Calculated maximum atomic spin moment and density of states near the Fermi level of films that contain ruthenium

Values of maximum atomic spin moment and density of states near the Fermi level are given for 15 films that contain ruthenium. All were calculated with r2SCAN in the unnamed code. Structures: relaxed with PBEsol prior to the calculations reported here.

| crystal | crystal structure | film | max. spin moment of an atom (μB) | DOS within 0.2 eV of the Fermi level (states/eV per atom) |
|---|---|---|---|---|
| Al6Co4Ni5Ru5(110) | – | 10 Å, Co at the surface | 2.2 | 0.588 |
| FeCoRu(010) | – | 8 Å, Ru at the surface | 2.8 | 0.913 |
| Fe3NiRu(100) | – | 12 Å, Ru at the surface | 3.0 | 0.738 |
| CoRh2Ru(100) | – | 8 Å, Ru at the surface | 2.1 | 1.233 |
| CoRu2Sn(110) | Heusler | 6.5 Å | 2.4 | 0.815 |
| Al6CoNiRu4(010) | Cmmm | 12.4 Å | 0.9 | 0.514 |
| CoRuSi2(001) | P2_1 | 13.7 Å | 0.9 | 0.324 |
| CoRu(001) | – | 12 Å, Ru at the surface | 1.9 | 1.258 |
| Fe2NiRu(110) | P4/mmm | 6.3 Å | 3.2 | 0.920 |
| CaRuO3(100) | Pnma | 11.1 Å | 1.1 | 0.213 |
| Co3Ru3Si3Ge2Sn(100) | – | 14 Å, Sn at the surface | 1.0 | 0.421 |
| CoNiPtRu(110) | P4mm | 7.4 Å | 2.1 | 1.141 |
| AlCoRu(001) | – | 8 Å, Ru at the surface | 1.8 | 0.719 |
| Ta2CoRu(110) | P4/mmm | 6.4 Å | 1.7 | 0.631 |
| Co3PdRu3Si3Ge2(100) | – | 14 Å, Pd at the surface | 1.7 | 0.363 |

A higher density of states near the Fermi level mostly goes with a larger maximum atomic spin moment in this set. The tendency does not hold in every case. Compare CoRu(001) and Fe3NiRu(100): the former has the higher density of states near the Fermi level (1.258 states/eV per atom against 0.738 states/eV per atom), but its maximum atomic spin moment is smaller (1.9 μB against 3.0 μB). Splitting the table into the 3 crystals that contain iron and the rest gives a mean maximum atomic spin moment of 3.0 μB for the first group and 1.6 μB for the second.